Computed minimum direct gap and energy above the bulk for selected sheets that contain antimony

We calculated the minimum direct gap and energy above the bulk for 10 sheets that contain antimony with PBE+D3(BJ) in GPAW. The results are given in the table.

| crystal | form | minimum direct gap (eV) | energy above the bulk (J/m²) |
|---|---|---|---|
| NaSbTeSe | 2 layers | 0.2 | 0.549 |
| Sb4Se5S | 2 layers | 0.9 | 0.512 |
| BiSb5Te9 | single layer | 0.9 | 0.455 |
| Bi2Sb2Te3Se3 | 3 layers | 0.3 | 0.433 |
| Al2SbAs | single layer | 0.2 | 0.425 |
| InBi2SbS6 | 2 layers | 1.0 | 0.389 |
| Sb4SeS5 | 2 layers | 0.4 | 0.368 |
| SbI3 | 2 layers | 2.1 | 0.221 |
| BiSbI6 | 3 layers | 2.2 | 0.219 |
| YSbI6 | 2 layers | 2.7 | 0.212 |

We split the table into the 3 crystals that contain iodine and the others. The mean minimum direct gap was 2.3 eV for the first group and 0.6 eV for the second. As a rule, though not without exceptions, the crystals with the larger minimum direct gap were those with the lower energy above the bulk. This did not hold for Sb4Se5S and Al2SbAs. Although the minimum direct gap was larger for Sb4Se5S (0.9 eV) than for Al2SbAs (0.2 eV), the energy above the bulk of Sb4Se5S (0.512 J/m²) was higher than that of Al2SbAs (0.425 J/m²).